Density of states near the Fermi level and work function for a set of films that contain nickel

The table below lists the density of states near the Fermi level and work function of 15 films that contain nickel, calculated with PBE in CP2K 2026.2. The calculations start from structures that had been relaxed beforehand with PBEsol.

| crystal | crystal structure | film | DOS within 0.2 eV of the Fermi level (states/eV per atom) | work function (eV) |
|---|---|---|---|---|
| NiRu(10-10) | R-3m | 4.5 Å | 1.91 | 4.7 |
| MnNi3(111) | Cu3Au type | 4.0 Å | 1.03 | 4.8 |
| AlNiCu(11-20) | P3m1 | 4.0 Å | 0.99 | 4.5 |
| GaNi3(111) | Cu3Au type | 8.1 Å | 0.93 | 4.9 |
| In2Ni3Bi2(001) | C2/m | 5.1 Å | 0.79 | 4.1 |
| HfNi2Si2(100) | I4/mmm | 5.6 Å | 0.74 | 4.7 |
| In3Ni5Bi2(10-10) | – | 8 Å, Bi at the surface | 0.72 | 4.3 |
| AlNi(11-20) | R-3m | 6.8 Å | 0.67 | 4.2 |
| Ti2Ni3Pt3(111) | – | 9 Å, Ni at the surface | 0.61 | 4.6 |
| CoNiSi2Ge2(11-20) | R-3m | 3.9 Å | 0.46 | 4.3 |
| Ni2SiGe(010) | Pmn2_1 | 15.8 Å | 0.44 | 4.4 |
| ZnNiSn2(10-10) | P-3m1 | 14.4 Å | 0.44 | 4.3 |
| NiSi(001) | Pmmn | 14.0 Å | 0.40 | 4.6 |
| TaNiSi(110) | half-Heusler | 9.9 Å | 0.38 | 4.8 |
| NiB(001) | Cmcm | 10.4 Å | 0.29 | 5.1 |

Of all entries, In2Ni3Bi2(001) has the smallest work function at 4.1 eV, and NiB(001) the largest at 5.1 eV. The density of states near the Fermi level does not follow the work function in any clear way here.